Computed work function and net spin moment per atom of films that contain copper

For each of 9 films that contain copper, the table gives the work function and net spin moment per atom as calculated with PBEsol in GPAW.

| crystal | crystal structure | film | work function (eV) | net moment per atom (μB) |
|---|---|---|---|---|
| CuSnO2(100) | I4mm | 5.8 Å | 4.92 | 0.00 |
| NiCu2Ag(001) | – | 9 Å, Ni at the surface | 4.85 | 0.00 |
| BaSrCuO3(001) | – | 13 Å, Sr at the surface | 2.37 | 0.03 |
| TaAl2Cu2(0001) | – | 10 Å, Ta at the surface | 3.79 | 0.21 |
| CdCu2O3(001) | – | 7 Å, Cu at the surface | 5.80 | 0.22 |
| Co2Cu5(0001) | – | 14 Å, Co at the surface | 5.31 | 0.49 |
| CoCu(100) | C2/m | 16.2 Å | 4.99 | 0.78 |
| Co2Cu3Ru(11-20) | – | 7 Å, Ru at the surface | 4.59 | 0.82 |
| MnCu2Sn(001) | Cmcm | 4.3 Å | 4.39 | 0.99 |

Knowing the work function of a crystal in this set says little about its net spin moment per atom. A pair with almost equal work function is CuSnO2(100) and CoCu(100), at 4.92 eV and 4.99 eV. Their net spin moment per atom differs clearly, at 0.00 μB and 0.78 μB.